Table of maximum gap near the Fermi level, change in volume per atom and distance to the site's neighbours for zinc-doped crystals

We calculated the maximum gap near the Fermi level, change in volume per atom and distance to the site's neighbours of 14 zinc-doped crystals with r2SCAN, using VASP 6.6.1. The table collects the results.

```
crystal	crystal structure	defect	max. gap near the Fermi level (eV)	change in volume (%)	mean distance to neighbours (Å)
LiGaSe2	I-42d	Zn-doped, cell of 32 atoms	2.2	1.0	2.478
Al6As5P	Pm	Zn-doped, cell of 24 atoms	1.6	-0.1	2.431
Al3B5N8	Cm	Zn-doped, cell of 32 atoms	3.4	0.2	1.896
Al2SiO5	P-1	Zn-doped, cell of 32 atoms	5.9	1.9	2.025
Al4As3P	P-43m	Zn-doped, cell of 32 atoms	1.6	-0.1	2.433
CdHgS2	R3m	Zn-doped, cell of 28 atoms	0.7	-2.1	2.354
BN	zinc blende	Zn-doped, cell of 54 atoms	4.5	3.1	1.813
LiTaO3	R3c	Zn-doped, cell of 40 atoms	2.6	0.5	2.064
AlGa3In4N8	P3m1	Zn-doped, cell of 48 atoms	0.5	-1.3	2.017
Li3BN2	P4_2/mnm	Zn-doped, cell of 24 atoms	2.6	7.4	1.754
Al2O3	R3m	Zn-doped, cell of 35 atoms	4.8	1.1	2.105
GaIn3P4	P-43m	Zn-doped, cell of 32 atoms	1.3	-0.2	2.394
Li4HgP2	R-3m	Zn-doped, cell of 28 atoms	0.5	-2.0	2.555
AlSb	wurtzite	Zn-doped, cell of 36 atoms	1.3	-0.4	2.637
```

Crystals with a larger maximum gap near the Fermi level mostly have a larger change in volume per atom too. Zn-doped Al2O3 and Zn-doped Li3BN2 go against this. Zn-doped Al2O3 has the larger maximum gap near the Fermi level, 4.8 eV to 2.6 eV, while its change in volume per atom of 1.1 % is smaller than the 7.4 % of Zn-doped Li3BN2. Averaged over the 3 crystals that contain boron, the change in volume per atom is 3.6 %. Over the remaining ones it is −0.2 %.